# Maximum gap near the Fermi level and distance to the site's neighbours for a set of point defects in crystals that contain aluminium

Listed below are 14 point defects in crystals that contain aluminium with their maximum gap near the Fermi level and distance to the site's neighbours. The values were calculated in the unnamed code at the PBEsol level.

| crystal | crystal structure | defect | max. gap near the Fermi level (eV) | mean distance to neighbours (Å) |
|---|---|---|---|---|
| Al5GaN6 | P3m1 | O-doped, cell of 48 atoms | 2.9 | 1.95 |
| AlN | wurtzite | 6.25% O | 3.7 | 1.96 |
| GaAl3N4 | Pm | Mg-doped, cell of 32 atoms | 3.3 | 2.04 |
| Mg2Al3GaO8 | R-3m | Ge-doped, cell of 28 atoms | 3.0 | 2.05 |
| YAl4N5 | C2/m | Zr-doped, cell of 60 atoms | 1.6 | 2.19 |
| YAl3In2N6 | P3m1 | C-doped, cell of 48 atoms | 0.9 | 2.23 |
| Y3ScAl4In4N12 | P3m1 | O-doped, cell of 24 atoms | 1.5 | 2.34 |
| GaAlP2 | R3m | Ge-doped, cell of 28 atoms | 0.5 | 2.41 |
| Al3SbAsP | Cm | Ge-doped, cell of 36 atoms | 0.5 | 2.48 |
| Al3Ga2InAs3P3 | Cm | S-doped, cell of 36 atoms | 1.1 | 2.49 |
| AlGaInP3 | P3m1 | Cd-doped, +1% biaxial strain in the (0001) plane, cell of 24 atoms | 0.8 | 2.51 |
| AlGa2As3 | Imm2 | Sn-doped, +0.75% biaxial strain in the (001) plane, cell of 30 atoms | 0.6 | 2.59 |
| GaAlSb2 | P3m1 | Mg-doped, cell of 48 atoms | 0.3 | 2.73 |
| Al2Ga5Sb7 | Imm2 | In-doped, cell of 28 atoms | 0.3 | 2.79 |

In most cases, a larger distance to the site's neighbours went with a smaller maximum gap near the Fermi level. The tendency did not hold for Cd-doped AlGaInP3 and Ge-doped GaAlP2. Cd-doped AlGaInP3 had a distance to the site's neighbours of 2.51 Å and a maximum gap near the Fermi level of 0.8 eV, while Ge-doped GaAlP2 had 2.41 Å and 0.5 eV, so the larger distance to the site's neighbours came with the larger maximum gap near the Fermi level.